A table of mean nearest-neighbour distance, formation energy and density for crystals that contain germanium

This table covers 13 crystals that contain germanium. The mean nearest-neighbour distance, formation energy and density shown for each were computed with SevenNet-l3i5, and the runs were done in SevenNet.

| crystal | structure | mean nearest-neighbour distance (Å) | formation energy (eV/atom) | density (g/cm³) |
|---|---|---|---|---|
| SiGe3 | P6_3mc | 2.4425 | 0.018 | 4.471 |
| SiGe3 | C2/m | 2.4317 | 0.013 | 4.462 |
| WSiGe | Cm | 2.6602 | −0.143 | 10.862 |
| ZnCu2GeTe3Se | P1 | 2.5037 | −0.237 | 5.692 |
| Zn2AuPtGe2 | R-3m | 2.6130 | −0.267 | 9.852 |
| SiGe3S8 | C2 | 2.1938 | −0.350 | 2.854 |
| ZrGeN2 | R-3m | 2.3153 | −0.414 | 5.914 |
| Ni3PtSi2Ge2 | Pm | 2.3462 | −0.466 | 8.651 |
| Nb3Co3SiGe2 | P-62m | 2.4562 | −0.519 | 8.234 |
| Mg2GeSe2O2 | Cm | 2.0189 | −1.411 | 3.501 |
| SiGeSnO6 | P1 | 1.7134 | −1.901 | 3.841 |
| ZrHfGe2O6 | Pmm2 | 2.0688 | −2.280 | 5.911 |
| Zr2HfGeO8 | P1 | 1.9650 | −2.929 | 6.686 |

Of all the crystals listed, SiGe3 (P6_3mc) has the highest formation energy (0.018 eV/atom) and Zr2HfGeO8 the lowest (−2.929 eV/atom). As a rule, the mean nearest-neighbour distance is larger where the formation energy is higher, with some exceptions. Compare SiGe3 (P6_3mc) and Zn2AuPtGe2. The formation energy is higher for SiGe3 (P6_3mc) (0.018 eV/atom against −0.267 eV/atom), but the mean nearest-neighbour distance of SiGe3 (P6_3mc) is smaller (2.4425 Å against 2.6130 Å), contrary to the trend. SiGe3S8 and Nb3Co3SiGe2 also go against the tendency. The formation energy of SiGe3S8 is higher (−0.350 eV/atom against −0.519 eV/atom), but its mean nearest-neighbour distance (2.1938 Å) is smaller than that of Nb3Co3SiGe2 (2.4562 Å). Crystals that contain oxygen, 4 in this table, average −2.130 eV/atom in formation energy, while the others average −0.263 eV/atom.